# Crystals that contain arsenic: formation energy and volume per atom

Listed below are 10 crystals that contain arsenic with their formation energy and volume per atom. These are calculated values, obtained with PET-OMAD-S in UPET 0.3.1.

| crystal | formation energy (eV/atom) | volume per atom (Å³) |
|---|---|---|
| VInCd2As4 (I-4) | 0.0126 | 25.9 |
| Ga4BAs5 (R3m) | -0.1340 | 20.8 |
| Al2Ga2Sb3As (R3m) | -0.1506 | 27.4 |
| In6SbAs2P3 (P3m1) | -0.1524 | 27.7 |
| RbGaCuAs2 (P-4m2) | -0.1967 | 25.8 |
| Al2SbAs (F-43m) | -0.2408 | 25.9 |
| Al4As3P (Cm) | -0.4628 | 22.2 |
| Al6As5N (P31m) | -0.5169 | 20.1 |
| SrPd2As2 (P4/nmm) | -0.7874 | 19.6 |
| Ca6As2Br3Cl3 (P4mm) | -1.9639 | 27.5 |

As far as this table shows, the formation energy gives no clear indication of the volume per atom.